All 13 films with (001) faces in the table were run with PBE in the unnamed plane-wave code, and the columns give maximum atomic spin moment, surface energy and work function.

| crystal | crystal structure | film | max. spin moment of an atom (μB) | surface energy (J/m²) | work function (eV) |
|---|---|---|---|---|---|
| Mn2Ru3(001) | Immm | 6.6 Å | 2.24 | 2.66 | 4.252 |
| Fe3Ni2(001) | C2/m | 16.5 Å | 2.74 | 2.29 | 4.596 |
| Ni(001) | fcc | 21.1 Å | 0.76 | 2.27 | 4.916 |
| FeNi(001) | Cccm | 3.7 Å | 2.92 | 2.25 | 4.152 |
| Fe3Ni4(001) | C2/m | 17.4 Å | 2.68 | 2.11 | 4.572 |
| FeNi2(001) | I4/mmm | 10.6 Å | 2.66 | 2.10 | 4.524 |
| Mn2SiGe(001) | P2_1 | 13.8 Å | 2.74 | 1.80 | 4.254 |
| Co2Cu(001) | P2/m | 18.5 Å | 1.78 | 1.62 | 4.876 |
| MnFeGe2(001) | P2_1 | 14.1 Å | 2.47 | 1.42 | 4.425 |
| FeGe(001) | P2_13 | 4.7 Å | 2.21 | 1.07 | 4.501 |
| FeSb2(001) | Pnnm | 8.3 Å | 2.29 | 0.96 | 4.288 |
| MnCrAlSb(001) | P2_1 | 9.9 Å | 3.28 | 0.93 | 4.166 |
| GaMo4S8(001) | F-43m | 14.7 Å | 0.13 | 0.37 | 5.046 |

Crystals with a larger work function mostly have a smaller maximum atomic spin moment, though not in every case. Not every crystal follows the trend. For Fe3Ni2(001) the work function is 4.596 eV, larger than the 4.252 eV of Mn2Ru3(001), and still its maximum atomic spin moment (2.74 μB) is larger than that of Mn2Ru3(001) (2.24 μB). Fe3Ni4(001) and FeSb2(001) break the pattern as well. The work function of Fe3Ni4(001) is larger, at 4.572 eV compared with 4.288 eV, but its maximum atomic spin moment (2.68 μB) is larger than that of FeSb2(001) (2.29 μB).